For 9 point defects in crystals that contain carbon, the table gives the maximum shift of a host atom, gap between filled and empty levels and outward shift of the neighbours as calculated with GFN1-xTB in tblite.

| crystal | crystal structure | defect | max. shift of a host atom (Å) | gap between filled and empty levels (eV) | mean outward shift of neighbours (Å) |
|---|---|---|---|---|---|
| TiSi4C5 | R3m | C vacancy (site 5 of 5), cell of 39 atoms | 0.15 | 0.0 | −0.06 |
| GeC | R3m | C vacancy (site 5 of 5), cell of 29 atoms | 0.19 | 0.0 | −0.10 |
| Si3C5 | P-43m | C vacancy (next to 1 C), cell of 31 atoms | 0.22 | 0.5 | 0.07 |
| Si4SnC5 | R3m | Sn-on-Si antisite (site 1 of 4), cell of 40 atoms | 0.24 | 1.8 | 0.18 |
| SiC3 | P-4m2 | Si-on-C antisite (next to 2 C and 2 Si), +1% biaxial strain in the (001) plane, cell of 32 atoms | 0.26 | 1.2 | 0.24 |
| SiC | P3m1 | Si vacancy (site 1 of 3), cell of 23 atoms | 0.32 | 0.4 | 0.29 |
| Si7SnC8 | Cm | Si vacancy (site 5 of 7), cell of 31 atoms | 0.36 | 0.1 | 0.29 |
| Si6Ge5C | Pmm2 | C-on-Si antisite (site 4 of 4), cell of 48 atoms | 0.45 | 0.0 | −0.29 |
| Si5SnC6 | Cm | C vacancy (site 3 of 6), cell of 35 atoms | 0.69 | 0.3 | −0.15 |

We find no clear link between maximum shift of a host atom and outward shift of the neighbours in these data. On average, the maximum shift of a host atom comes to 0.43 Å for the 3 crystals that contain tin and to 0.27 Å for the rest. For maximum shift of a host atom, the values run between 0.15 Å for the C vacancy in TiSi4C5 and 0.69 Å for the C vacancy in Si5SnC6.